Survey of densities of states near the Fermi level across crystals that contain cobalt

The densities of states near the Fermi level tabulated here were calculated for 10 crystals that contain cobalt. The calculations used BLYP and were run in Quantum ESPRESSO. Note on method: the structures were relaxed with PBE ahead of, and independently of, the calculations reported here. The mean atomic mass is not a calculated result but follows directly from the chemical formula.

```
crystal      structure  DOS within 0.2 eV of the Fermi level (states/eV per atom)  mean atomic mass (u)
NbCo6Mo          P-6m2                                                      0.903                 67.81
CoAuSi2         Pmn2_1                                                      0.344                 78.02
Ti3Co3Si2Ge        P-6                                                      0.818                 49.91
YGa5Co          P4/mmm                                                      0.315                 70.92
Al3Co2Ag2           Cm                                                      0.482                 59.22
TiAl2Co           P3m1                                                      0.778                 40.19
CrCo3             R-3m                                                      1.422                 57.20
TiCo6W          P4/mmm                                                      0.884                 73.16
CoMo2S4           C2/m                                                      0.484                 54.15
Fe3Co2            R-3m                                                      0.767                 57.08
```

In this table the mean atomic mass and the density of states near the Fermi level vary without any obvious connection to one another. Of the crystals listed, CrCo3 has the highest density of states near the Fermi level, at 1.422 states/eV per atom, and YGa5Co the lowest density of states near the Fermi level, at 0.315 states/eV per atom.